# Calculated density, minimum direct gap and volume per atom of crystals that contain selenium

The density, minimum direct gap and volume per atom given here for 8 crystals that contain selenium are results of PBE+D3(BJ) calculations run in GPAW 26.7.0.

```
crystal,density (g/cm³),minimum direct gap (eV),volume per atom (Å³)
Mo2Se3S (C2/m),6.7,1.2,19.11
WMo3Se8 (Pmm2),7.7,1.0,19.71
Pt2Sn2SeS7 (P3m1),6.3,1.2,20.34
Sn4Se5S3 (Pm),5.5,0.8,24.38
Sn2Se3S (Pm),5.7,0.7,24.70
Ga6In2Te3Se5 (P3m1),5.3,0.3,27.73
Sb3AsSe3 (R3m),5.6,1.1,28.61
Bi5AsTe3Se3 (P3m1),8.1,0.2,29.70
```

Among these crystals, the density is highest for Bi5AsTe3Se3 (8.1 g/cm³) and lowest for Ga6In2Te3Se5 (5.3 g/cm³). No clear trend links the density to the volume per atom here. We obtain the density by dividing the mean atomic mass by the volume per atom. The mass is given in u and the volume in Å³. The result is multiplied by 1.6605 to give g/cm³.